# Table of electron affinity, surface energy and mean nearest-neighbour distance: films that contain titanium

The table below lists the electron affinity, surface energy and mean nearest-neighbour distance of 6 films that contain titanium, which I calculated with r2SCAN in the unnamed code.

```
crystal            crystal structure    film  electron affinity (eV)  surface energy (J/m²)  mean nearest-neighbour distance (Å)
TiPtGe(110)             half-Heusler  10.5 Å                   4.275                   2.13                                 2.52
Ti2Pt2SiGe(11-20)                R3m   4.2 Å                   4.135                   2.06                                 2.44
Ti2O3(0001)                     R-3c   6.9 Å                   3.342                   1.84                                 1.92
HfTiO4(001)                     P2/c  10.2 Å                   3.856                   1.53                                 1.89
Sc2TiSiO7(010)                    Cm   8.7 Å                   2.239                   1.38                                 1.77
K2TiF6(10-10)                  P-3m1   9.9 Å                   2.392                   0.25                                 2.06
```

The electron affinity ranges from 2.239 eV for Sc2TiSiO7(010) to 4.275 eV for TiPtGe(110). Sorting by surface energy roughly sorts by electron affinity too, since higher surface energies tend to come with larger electron affinities. I note Ti2O3(0001) against HfTiO4(001) as an exception: the surface energy is 1.84 J/m² vs. 1.53 J/m², so the surface energy of Ti2O3(0001) is higher, while its electron affinity, 3.342 eV, is smaller than the 3.856 eV I get for HfTiO4(001).